Calculations with rVV10 in the unnamed plane-wave code give the effective hole mass, electron affinity and layer spacing of the 7 sheets that contain sulfur shown in the table.

| crystal | form | hole mass (mₑ) | electron affinity (eV) | layer spacing (Å) |
|---|---|---|---|---|
| GeS | 2 layers | 1.52 | 3.5 | 5.380 |
| Ge2SeS | 4 layers | 0.59 | 3.8 | 5.536 |
| InSbS | 2 layers | 0.61 | 4.2 | 5.601 |
| MoS2 | 4 layers | 0.75 | 4.5 | 6.181 |
| Pt2Sn3S10 | 2 layers | 1.13 | 5.1 | 5.667 |
| InS | 4 layers | 2.63 | 5.3 | 8.102 |
| SnS2 | 2 layers | 1.86 | 5.5 | 5.852 |

The layer spacing is largest for InS and smallest for GeS, at 8.102 Å and 5.380 Å respectively. As a rule, though not without exception, a crystal with a larger electron affinity also has a larger layer spacing. Compare Pt2Sn3S10 and MoS2: the electron affinity is 5.1 eV for Pt2Sn3S10 and 4.5 eV for MoS2, so Pt2Sn3S10 has the larger electron affinity. Its layer spacing, however, is smaller: 5.667 Å against 6.181 Å.